# Crystals of space group P31m that contain nitrogen: band gap, density and lattice parameter a

For 10 crystals of space group P31m that contain nitrogen, the table gives the band gap, density and lattice parameter a as calculated with PBE. The calculations were run in Quantum ESPRESSO 7.5. The mean atomic mass needs no calculation of this kind, since it follows from the formula of each crystal.

| crystal | mean atomic mass (u) | band gap (eV) | density (g/cm³) | a (Å) |
|---|---|---|---|---|
| Al5GaN6 | 24.1 | 3.6 | 3.69 | 5.44 |
| B6AsP2N3 | 20.3 | 0.5 | 3.67 | 5.08 |
| Al5InN6 | 27.8 | 2.9 | 4.05 | 5.54 |
| Al2In3BN6 | 41.1 | 0.8 | 5.57 | 5.62 |
| TiAlN | 29.6 | 0.0 | 4.18 | 5.08 |
| HfAlN | 73.2 | 0.0 | 9.00 | 5.32 |
| Ta3Nb2VN6 | 72.0 | 0.0 | 10.62 | 5.18 |
| AlB5N6 | 13.8 | 5.2 | 3.44 | 4.61 |
| TaNbN2 | 75.5 | 0.0 | 10.86 | 5.23 |
| Sc5AlN6 | 28.0 | 0.8 | 3.58 | 6.32 |

I don't see a clear connection between the lattice parameter a and the mean atomic mass in these results. The lattice parameter a ranges from 4.61 Å for AlB5N6 to 6.32 Å for Sc5AlN6. Measured band gaps are usually larger than those calculated with PBE.